Below are 12 lithium-doped crystals. For each, distance to the site's neighbours and change in volume per atom were computed with PET-OMat-S in UPET.

| crystal | crystal structure | defect | mean distance to neighbours (Å) | change in volume (%) |
|---|---|---|---|---|
| NaH | rock salt | Li-doped, cell of 32 atoms | 2.270 | -2.56 |
| Cu2ZnSnSe4 | I-4 | Li-doped, cell of 40 atoms | 2.514 | -1.50 |
| NaLuO2 | I4_1/amd | Li-doped, cell of 32 atoms | 2.193 | -1.03 |
| MgGeP2 | I-42d | Li-doped, cell of 32 atoms | 2.461 | -0.73 |
| Pd2Si | P-62m | Li-doped, cell of 27 atoms | 2.535 | -0.58 |
| Ta3Nb | Fm-3m | Li-doped, cell of 32 atoms | 2.832 | -0.53 |
| ZnGeH6 | R-3 | Li-doped, cell of 32 atoms | 1.876 | -0.47 |
| MgO2 | R-3m | Li-doped, cell of 24 atoms | 2.133 | -0.40 |
| Mg2OsH6 | Fm-3m | Li-doped, cell of 72 atoms | 2.330 | -0.19 |
| Zn2CdO3 | P3m1 | Li-doped, cell of 36 atoms | 2.067 | -0.06 |
| Al5CuW2 | Cmmm | Li-doped, +1.6% biaxial strain in the (110) plane, cell of 32 atoms | 2.743 | 0.06 |
| ZnSe | P6_3mc | Li-doped, cell of 36 atoms | 2.500 | 0.14 |

Here the change in volume per atom of a crystal does not help to predict its distance to the site's neighbours.